**Calculated gap between filled and empty levels and defect formation energy for sulfur vacancies**

We calculated gap between filled and empty levels and defect formation energy for 13 sulfur vacancies. The method was PBEsol, and the program was Quantum ESPRESSO.

| crystal | crystal structure | defect | gap between filled and empty levels (eV) | defect formation energy (eV) |
|---|---|---|---|---|
| KCSN | Pbcm | S vacancy, cell of 31 atoms | 4.0 | 1.40 |
| Zn2SeS | P-4m2 | S vacancy, cell of 31 atoms | 1.9 | 3.73 |
| K3NaS2O8 | P-3m1 | S vacancy, cell of 27 atoms | 1.8 | 14.00 |
| MgZn2S3 | P3m1 | S vacancy (next to 4 Zn), cell of 23 atoms | 1.5 | 3.78 |
| Cd2SbPS6 | – | S vacancy (3-fold site), sheet, cell of 29 atoms | 1.4 | -0.06 |
| Cd5HgS6 | Cm | S vacancy (site 3 of 6), cell of 23 atoms | 1.1 | 2.65 |
| Zn6CdHgS8 | P3m1 | S vacancy (site 4 of 8), cell of 47 atoms | 0.8 | 3.77 |
| Cd2HgS3 | P3m1 | S vacancy (site 4 of 6), cell of 35 atoms | 0.5 | 2.10 |
| SiSn3S8 | – | S vacancy (site 3 of 3), sheet, cell of 23 atoms | 0.5 | 1.67 |
| Pb2TeS | R-3m | S vacancy, cell of 27 atoms | 0.2 | 2.10 |
| SnSO | P2_13 | S vacancy, cell of 23 atoms | 0.2 | 1.16 |
| Ge5Te3S2 | Cm | S vacancy (site 1 of 2), cell of 29 atoms | 0.0 | 2.23 |
| HfSiS | P4/nmm | S vacancy, cell of 23 atoms | 0.0 | 3.69 |

Between the defect formation energy and the gap between filled and empty levels, this table shows no clear connection. The defect formation energy hardly separates the S vacancy in Zn2SeS (3.73 eV) from the S vacancy in HfSiS (3.69 eV). The gap between filled and empty levels does, at 1.9 eV and 0.0 eV.

Defects here are neutral. Atoms added or removed are exchanged with the pure elements.